The mean nearest-neighbour distances below were calculated for 12 crystals that contain aluminium with PET-MAD-S 1.6+D3(BJ), using UPET 0.3.1. Unlike the other columns, mean atomic mass is taken from the formula rather than calculated.

| crystal | structure | mean nearest-neighbour distance (Å) | mean atomic mass (u) |
|---|---|---|---|
| Al4SbAs2P | Pm | 2.44 | 51.3 |
| AlBN2 | Cm | 1.66 | 16.5 |
| InAlN2 | I-42d | 1.96 | 42.5 |
| ScAl2Ga3N6 | P3m1 | 1.93 | 32.7 |
| Al2GaIn2P5 | R3m | 2.39 | 50.8 |
| Al2InBP4 | P3m1 | 2.25 | 37.9 |
| Al3As2P | Cc | 2.39 | 43.6 |
| Al2GaF9 | P4/mmm | 1.81 | 24.6 |
| AlAgTe2 | I-42d | 2.66 | 97.5 |
| LaAlO3 | I4/mcm | 2.03 | 42.8 |
| Al3Ga2InN6 | P3m1 | 1.92 | 34.9 |
| Al4SbAs2P | Pmm2 | 2.44 | 51.3 |

The mean nearest-neighbour distance is largest for AlAgTe2, at 2.66 Å, and smallest for AlBN2, at 1.66 Å. As mean nearest-neighbour distance rises, mean atomic mass mostly rises too. Against this tendency, the mean nearest-neighbour distance of ScAl2Ga3N6 exceeds that of Al3Ga2InN6 (1.93 Å against 1.92 Å), while its mean atomic mass is lower: 32.7 u against 34.9 u.